This data set contains 11 crystals of three elements. For each, Quantum ESPRESSO with AM05 provides the calculated formation energy and mean nearest-neighbour distance.

```
crystal  structure  formation energy (eV/atom)  mean nearest-neighbour distance (Å)
Zr2RuB    P6_3/mmc                      −0.206                                2.472
NaNbO3        P4mm                      −2.452                                2.040
Zn2CdO3      I-4m2                      −1.205                                2.017
ScAlO3         R-3                      −3.160                                1.936
MgZnO2      P4/mmm                      −1.960                                2.122
MgZn2O3      I-4m2                      −1.761                                1.975
Sc3SnC       Pm-3m                      −0.840                                2.428
MgZnO2        R-3m                      −1.955                                2.115
ZrHfO4       P-4m2                      −3.421                                2.068
Zr2RuSi   P6_3/mmc                      −0.262                                2.708
ZnBeS2        P3m1                      −0.830                                2.160
```

As a rule, though not without exceptions, the formation energy is higher where the mean nearest-neighbour distance is larger. MgZnO2 (P4/mmm) breaks the pattern relative to Zn2CdO3. Its mean nearest-neighbour distance is larger (2.122 Å against 2.017 Å), while its formation energy is lower (−1.960 eV/atom against −1.205 eV/atom). The mean nearest-neighbour distance ranges from 1.936 Å for ScAlO3 to 2.708 Å for Zr2RuSi.